Values for volume per atom, lattice parameter c and lattice parameter b of 10 crystals of space group Pmmm that contain boron come from PBE calculations run in GPAW.

| crystal | volume per atom (Å³) | c (Å) | b (Å) |
|---|---|---|---|
| VMnB4 | 7.7 | 5.16 | 3.0046 |
| VAlB4 | 8.1 | 5.20 | 3.1387 |
| ScCrB4 | 8.7 | 5.24 | 3.2901 |
| TaAlB4 | 8.9 | 5.27 | 3.3232 |
| NbAlB4 | 8.9 | 5.28 | 3.3047 |
| ScVB4 | 8.8 | 5.29 | 3.2772 |
| ZrAlB4 | 9.4 | 5.32 | 3.4192 |
| ScTaB4 | 9.4 | 5.38 | 3.3936 |
| InGeB4 | 11.1 | 5.38 | 3.9955 |
| ScNbB4 | 9.5 | 5.39 | 3.3970 |

InGeB4 tops the table in lattice parameter b with 3.9955 Å, while VMnB4 sits at the bottom with 3.0046 Å. Crystals with a larger lattice parameter b mostly have a larger volume per atom too.

One exception is ScCrB4. Its lattice parameter b is larger than that of ScVB4 (3.2901 Å vs 3.2772 Å), but its volume per atom is smaller (8.7 Å³ vs 8.8 Å³). ScVB4 3.2772 Å, ScNbB4 3.3970 Å, ScTaB4 3.3936 Å: the lattice parameter b changes direction along the group.

Densities from PBE are usually slightly low, because the volumes it gives are slightly larger than measured.